**On the volume per atom, density and minimum direct gap of crystals of space group P4mm that contain oxygen**

The table below lists the volume per atom, density and minimum direct gap of 10 crystals of space group P4mm that contain oxygen, all calculated at the r2SCAN level with the unnamed code.

| crystal | volume per atom (Å³) | density (g/cm³) | minimum direct gap (eV) |
|---|---|---|---|
| CsNbO3 | 18.060 | 5.035 | 3.0 |
| RbNbO3 | 16.214 | 4.637 | 3.1 |
| GeSnO2 | 15.933 | 5.819 | 2.4 |
| MgZrO3 | 14.171 | 3.832 | 3.3 |
| SnPbO3 | 13.725 | 9.047 | 3.0 |
| KNbO3 | 12.980 | 4.606 | 2.9 |
| Ba2SrTi3O9 | 12.628 | 5.697 | 2.7 |
| LiNbO3 | 12.556 | 3.910 | 3.1 |
| NaNbO3 | 12.472 | 4.364 | 3.1 |
| Mg2ZnCdO4 | 10.564 | 5.706 | 2.8 |

In most cases, the crystal with the larger minimum direct gap of a given pair is the one with the lower density. The tendency does not hold for SnPbO3 and Ba2SrTi3O9. Although the minimum direct gap of SnPbO3 is larger (3.0 eV as against 2.7 eV), its density of 9.047 g/cm³ is higher than the 5.697 g/cm³ of Ba2SrTi3O9.